Calculated ionisation energy, electron affinity and band gap are given for 6 films that contain hafnium. The calculations used rSCAN and were run in VASP. The calculations were performed on structures previously relaxed with r2SCAN.

| crystal | crystal structure | film | ionisation energy (eV) | electron affinity (eV) | band gap (eV) |
|---|---|---|---|---|---|
| HfSnO4(100) | Cmmm | 13.4 Å | 7.83 | 5.91 | 1.921 |
| K4HfCS6(010) | Imm2 | 17.0 Å | 4.83 | 2.90 | 1.935 |
| HfSiO4(010) | Cmmm | 6.6 Å | 7.67 | 4.99 | 2.684 |
| HfTiO4(010) | P2_12_12 | 10.1 Å | 7.10 | 3.94 | 3.159 |
| MgHf2O5(001) | Cmcm | 10.4 Å | 5.71 | 1.58 | 4.125 |
| HfO2(100) | Pca2_1 | 10.4 Å | 7.49 | 2.84 | 4.648 |

Of the crystals listed, HfO2(100) has the largest band gap, at 4.648 eV, and HfSnO4(100) the smallest, at 1.921 eV. There is a tendency for the band gap to be smaller in crystals whose electron affinity is larger, with some exceptions. HfSiO4(010) and K4HfCS6(010) do not follow this tendency. HfSiO4(010) has the larger electron affinity (4.99 eV against 2.90 eV), but its band gap (2.684 eV) is larger than that of K4HfCS6(010) (1.935 eV).